Listed below are 12 crystals of two elements with their bulk modulus and formation energy, as computed with rVV10 in the unnamed plane-wave code.

```
crystal            bulk modulus (GPa)  formation energy (eV/atom)
Ta5Te2 (I4/mmm)                  67.8                      -0.129
GeSe (NiAs type)                 53.8                      -0.192
MoSe2 (CdI2 type)                47.7                      -0.372
Ga2S5 (C2/m)                     24.6                      -0.470
CO2 (Cmce)                       10.2                      -1.439
TeSe11 (C2)                      26.4                       0.002
HgS (P3_221)                     24.8                      -0.214
ZnS (P6_222)                     76.2                      -0.751
Se2C (Pa-3)                       9.7                       0.671
MoO3 (Pnma)                      56.7                      -2.086
WTe2 (CdI2 type)                 39.2                       0.215
SnO (Pmn2_1)                     20.4                      -1.366
```

The highest and lowest values of the bulk modulus are those of ZnS (76.2 GPa) and Se2C (9.7 GPa). Among the crystals listed, the formation energy gives no clear indication of the bulk modulus.